## Results for crystals that contain molybdenum: basal-plane product of resistivity and mean free path and bulk modulus

For 8 crystals that contain molybdenum, basal-plane product of resistivity and mean free path and bulk modulus were calculated with r2SCAN in the unnamed plane-wave code and are tabulated below.

| crystal | structure | basal-plane product of resistivity and mean free path (×10⁻¹⁶ Ω m²) | bulk modulus (GPa) |
|---|---|---|---|
| TiTaAlMo | P4mm | 21.97 | 168 |
| TiMoC | I-4m2 | 17.29 | 205 |
| TaWMoAs3 | P3m1 | 15.86 | 196 |
| TaWMoP3 | P3m1 | 14.61 | 229 |
| Ti2Mo2CN | I-4m2 | 10.78 | 195 |
| VMoC | P3m1 | 10.36 | 260 |
| TaWMoN3 | P3m1 | 7.90 | 370 |
| TiMo2 | CdI2 type | 6.86 | 208 |

TiTaAlMo shows the largest basal-plane product of resistivity and mean free path here (21.97 ×10⁻¹⁶ Ω m²), while TiMo2 shows the smallest (6.86 ×10⁻¹⁶ Ω m²). Where the bulk modulus is higher, the basal-plane product of resistivity and mean free path is usually smaller. An exception: TiMoC has the higher bulk modulus (205 GPa against 195 GPa for Ti2Mo2CN) but a larger basal-plane product of resistivity and mean free path (17.29 ×10⁻¹⁶ Ω m² against 10.78 ×10⁻¹⁶ Ω m²). The basal-plane product of resistivity and mean free path grows steadily down the group (TaWMoN3 7.90 ×10⁻¹⁶ Ω m², TaWMoP3 14.61 ×10⁻¹⁶ Ω m², TaWMoAs3 15.86 ×10⁻¹⁶ Ω m²).